# A look at density, minimum direct gap and mean nearest-neighbour distance in crystals of space group Pm that contain phosphorus

For 13 crystals of space group Pm that contain phosphorus, we calculated the density, minimum direct gap and mean nearest-neighbour distance. The calculations used PBE and were carried out in VASP 6.6.1. Unlike the other columns, the mean atomic mass is not a calculated value. It is read off the formula.

```json
[
  {"crystal": "Al5GaSb4AsP", "density (g/cm³)": 4.046, "minimum direct gap (eV)": 0.463, "mean atomic mass (u)": 66, "mean nearest-neighbour distance (Å)": 2.5461},
  {"crystal": "AlIn3As3P", "density (g/cm³)": 4.802, "minimum direct gap (eV)": 0.162, "mean atomic mass (u)": 78, "mean nearest-neighbour distance (Å)": 2.5383},
  {"crystal": "GaIn3P4", "density (g/cm³)": 4.473, "minimum direct gap (eV)": 0.519, "mean atomic mass (u)": 67, "mean nearest-neighbour distance (Å)": 2.4846},
  {"crystal": "AlGaIn2As2P2", "density (g/cm³)": 4.467, "minimum direct gap (eV)": 0.455, "mean atomic mass (u)": 67, "mean nearest-neighbour distance (Å)": 2.4703},
  {"crystal": "AlGaIn4P6", "density (g/cm³)": 4.199, "minimum direct gap (eV)": 0.807, "mean atomic mass (u)": 62, "mean nearest-neighbour distance (Å)": 2.4671},
  {"crystal": "Ga8As7P", "density (g/cm³)": 4.948, "minimum direct gap (eV)": 0.295, "mean atomic mass (u)": 70, "mean nearest-neighbour distance (Å)": 2.4612},
  {"crystal": "AlGa3As2P2", "density (g/cm³)": 4.186, "minimum direct gap (eV)": 1.118, "mean atomic mass (u)": 56, "mean nearest-neighbour distance (Å)": 2.4052},
  {"crystal": "Al3GaAs2P2", "density (g/cm³)": 3.393, "minimum direct gap (eV)": 1.500, "mean atomic mass (u)": 45, "mean nearest-neighbour distance (Å)": 2.4052},
  {"crystal": "Al2GaInP4", "density (g/cm³)": 3.398, "minimum direct gap (eV)": 1.322, "mean atomic mass (u)": 45, "mean nearest-neighbour distance (Å)": 2.3989},
  {"crystal": "Ga10SbAsP8", "density (g/cm³)": 4.318, "minimum direct gap (eV)": 0.264, "mean atomic mass (u)": 57, "mean nearest-neighbour distance (Å)": 2.3964},
  {"crystal": "ScGa2BP4", "density (g/cm³)": 3.384, "minimum direct gap (eV)": 0.906, "mean atomic mass (u)": 40, "mean nearest-neighbour distance (Å)": 2.2100},
  {"crystal": "Zr2As3PS12", "density (g/cm³)": 2.704, "minimum direct gap (eV)": 1.139, "mean atomic mass (u)": 46, "mean nearest-neighbour distance (Å)": 2.1851},
  {"crystal": "TaV2PO10", "density (g/cm³)": 4.150, "minimum direct gap (eV)": 1.220, "mean atomic mass (u)": 34, "mean nearest-neighbour distance (Å)": 1.6874}
]
```

The minimum direct gap spans a range from 0.162 eV for AlIn3As3P to 1.500 eV for Al3GaAs2P2. As a rule, the mean atomic mass is lower where the minimum direct gap is larger. The tendency does not hold for GaIn3P4 and Ga10SbAsP8. Of the two, GaIn3P4 has the larger minimum direct gap, at 0.519 eV compared with 0.264 eV. But its mean atomic mass of 67 u is higher than the 57 u of Ga10SbAsP8. A similar case involves Al3GaAs2P2 and TaV2PO10. Here Al3GaAs2P2 has the larger minimum direct gap of the two, 1.500 eV compared with 1.220 eV. But its mean atomic mass, 45 u, is higher than the 34 u found for TaV2PO10.